# Calculated band gaps for crystals of space group Cm

Quantum ESPRESSO was used with PBE+D3 to calculate band gaps. The calculations cover 8 crystals of space group Cm. The table below gives the results. The calculations start from structures that had already been relaxed with r2SCAN. The mean atomic mass is not a calculated result. It follows directly from the chemical formula. Calculations with PBE+D3 usually underestimate band gaps compared with measurements.

```
crystal,band gap (eV),mean atomic mass (u)
Si3GeSn6,0.000,87
Si3Sn6Pb,0.000,100
In5Sb2P3,0.000,91
AlB3AsPN2,0.260,24
InBi3Te5Se,0.453,146
Bi3SbTe5Se,0.500,147
Bi3AsTe5Se,0.514,142
Al3In2Sb2P3,0.924,65
```

Knowing the mean atomic mass of a crystal in this table says little about its band gap.